The mean nearest-neighbour distance and density shown for the following 9 crystals of four elements were obtained by calculation, with LDA as the method and SIESTA as the code.

| crystal | structure | mean nearest-neighbour distance (Å) | density (g/cm³) |
|---|---|---|---|
| Ga2In3As4P | Imm2 | 2.52 | 5.385 |
| BaSn2PbSe6 | P4/mmm | 2.83 | 6.092 |
| Mg2Cd4Te3Se3 | P3m1 | 2.64 | 5.254 |
| In2Ag7Au5Sn2 | I-42m | 2.90 | 12.981 |
| Rb2NbSbO6 | Fm-3m | 2.16 | 6.208 |
| Pt3ReSe7S | P3m1 | 2.49 | 9.549 |
| TaAlPb2O6 | P4/mmm | 2.07 | 10.078 |
| Ba2NbFeO6 | P4/mmm | 2.12 | 6.809 |
| CsRbW4S12 | F-43m | 2.49 | 4.759 |

The highest density in the table belongs to In2Ag7Au5Sn2, at 12.981 g/cm³, and the lowest to CsRbW4S12, at 4.759 g/cm³. No clear trend links the density to the mean nearest-neighbour distance in the data shown.